## Mean nearest-neighbour distance and density of crystals that contain molybdenum

Here you will find 6 crystals that contain molybdenum, each with its mean nearest-neighbour distance and density. None of these values are measured. They come from optB86b-vdW calculations run in VASP.

```
crystal,mean nearest-neighbour distance (Å),density (g/cm³)
MoS2 (P6_3/mmc),2.407,4.964
MoTe2 (P6_3/mmc),2.729,7.675
MoSe2 (P6_3/mmc),2.538,6.853
RuMo (R-3m),2.744,11.201
W3Mo2 (R-3m),2.732,15.701
MoN2 (P6_3/mmc),1.620,7.266
```

As a rule, the mean nearest-neighbour distance is larger where the density is higher. This is a tendency, not a strict law. W3Mo2 and RuMo are an example where the tendency fails: the density of W3Mo2 is higher (15.701 g/cm³ against 11.201 g/cm³), and still its mean nearest-neighbour distance, 2.732 Å, is smaller than the 2.744 Å found for RuMo. RuMo has the largest mean nearest-neighbour distance in the table, at 2.744 Å. The smallest mean nearest-neighbour distance belongs to MoN2, at 1.620 Å.